Listed below are 10 crystals of space group P-3m1 with their elastic constant C33, maximum zone-centre phonon frequency without LO shift, shear modulus and elastic constant C12. These are calculated values, obtained with SevenNet-0 in SevenNet 0.13.0.

| crystal | C33 (GPa) | max. phonon at Γ, no LO shift (cm⁻¹) | shear modulus (GPa) | C12 (GPa) |
|---|---|---|---|---|
| LuYAl2O6 | 275.63 | 819.58 | 80.75 | 123 |
| ZrHfMo4N6 | 794.63 | 662.45 | 109.70 | 261 |
| Hf6C5N | 411.86 | 658.85 | 140.40 | 153 |
| Cr2MoN3 | 452.45 | 656.92 | 33.17 | 284 |
| Sc3C2Cl | 190.78 | 580.11 | 65.58 | 84 |
| Ce2YO3 | 225.34 | 371.85 | 60.62 | 124 |
| TaNbP2 | 246.79 | 347.00 | 45.69 | 116 |
| CaCu2Se2 | 98.23 | 190.84 | 13.01 | 48 |
| CoNi2Sn6 | 104.64 | 151.53 | 20.15 | 69 |
| Mn3CdTe4 | 41.98 | 135.04 | 7.78 | 27 |

Of the crystals in the table, LuYAl2O6 has the highest maximum zone-centre phonon frequency without LO shift, at 819.58 cm⁻¹, and Mn3CdTe4 has the lowest maximum zone-centre phonon frequency without LO shift, at 135.04 cm⁻¹. The maximum zone-centre phonon frequency without LO shift and the shear modulus tend to rise together: crystals with a higher maximum zone-centre phonon frequency without LO shift mostly show a higher shear modulus. This does not hold for LuYAl2O6 and Hf6C5N. The maximum zone-centre phonon frequency without LO shift of LuYAl2O6 is higher, at 819.58 cm⁻¹ against 658.85 cm⁻¹, but its shear modulus is lower, at 80.75 GPa against 140.40 GPa. ZrHfMo4N6 and Cr2MoN3 have nearly the same maximum zone-centre phonon frequency without LO shift (662.45 cm⁻¹ and 656.92 cm⁻¹) but clearly different values of shear modulus (109.70 GPa and 33.17 GPa).